## Lattice parameter c and minimum direct gap for crystals of space group R-3c that contain oxygen

The table below lists the lattice parameter c and minimum direct gap of 15 crystals of space group R-3c that contain oxygen, all calculated with WC in SIESTA.

```
crystal    c (Å)  minimum direct gap (eV)
AlBiO3   12.9841                     2.56
Al2O3    13.0067                     5.93
LaAlO3   13.0901                     3.84
LaGaO3   13.3197                     3.59
Ga2O3    13.4623                     2.66
SrTiO3   13.4826                     1.92
LiTaO3   13.5778                     3.25
ScBiO3   13.6432                     2.01
SrSnO3   13.9183                     1.80
SrHfO3   14.0410                     4.09
In2O3    14.5780                     0.98
ZnCO3    14.7584                     4.75
MgCO3    14.8822                     5.48
LuBO3    16.0865                     5.40
CaCO3    16.9437                     4.98
```

In this table, the minimum direct gap and the lattice parameter c show no clear relation. Of the crystals in the table, 3 contain carbon. Their mean lattice parameter c is 15.5281 Å, compared with 13.7659 Å for all the others. The largest lattice parameter c in the table is that of CaCO3, at 16.9437 Å. At the other end stands AlBiO3, with 12.9841 Å. In the series Al2O3 13.0067 Å, Ga2O3 13.4623 Å, In2O3 14.5780 Å, only one element changes, and the lattice parameter c increases every time it is replaced by the next heavier one.